This table contains the ionisation energy, electron affinity and band gap of 8 films that contain sulfur. All values were obtained from calculations with PBE in SIESTA. Structural relaxation had been carried out beforehand with PBEsol, and the resulting structures were used without further change.

```
crystal            crystal structure   film  ionisation energy (eV)  electron affinity (eV)  band gap (eV)
Na4SnS4(001)                 P-42_1c  3.5 Å                    5.33                     3.0            2.3
MgZn2CdS4(11-20)                P3m1  3.9 Å                    6.41                     3.1            3.3
ZnS(11-20)                    P6_3mc  5.7 Å                    6.20                     3.1            3.1
Zn2SeS(010)                       Cm  7.8 Å                    5.79                     3.2            2.6
Be3HgSe2S2(11-20)                R3m  3.6 Å                    6.28                     3.3            3.0
Pb4Se3S(110)                  P4/mmm  9.1 Å                    4.33                     3.6            0.8
SnS(010)                        Pnma  8.0 Å                    5.03                     4.0            1.1
CrAgS2(11-20)                    R3m  6.9 Å                    4.84                     4.7            0.2
```

The ionisation energy ranges from 4.33 eV for Pb4Se3S(110) to 6.41 eV for MgZn2CdS4(11-20). As a general tendency, rather than a rule, the crystals with a larger band gap are also those with a higher ionisation energy. ZnS(11-20) departs from this tendency: its band gap is larger than that of Be3HgSe2S2(11-20) (3.1 eV against 3.0 eV), yet its ionisation energy is lower (6.20 eV against 6.28 eV).